**Crystals of space group P4_2/mnm: band gaps**

Below are band gaps for 6 crystals of space group P4_2/mnm. These are calculated values, obtained with WC in FLEUR MaX-R8.1. Structures were taken from an earlier relaxation with PBE. Unlike the other columns, the mean atomic mass follows directly from the formula.

| crystal | band gap (eV) | mean atomic mass (u) |
|---|---|---|
| MgO | 3.3 | 20 |
| TiO2 | 1.8 | 27 |
| ZnO | 0.7 | 41 |
| MoO2 | 0.0 | 43 |
| Y3Al2 | 0.0 | 64 |
| WO2 | 0.0 | 72 |

Crystals with a higher mean atomic mass mostly have a smaller band gap.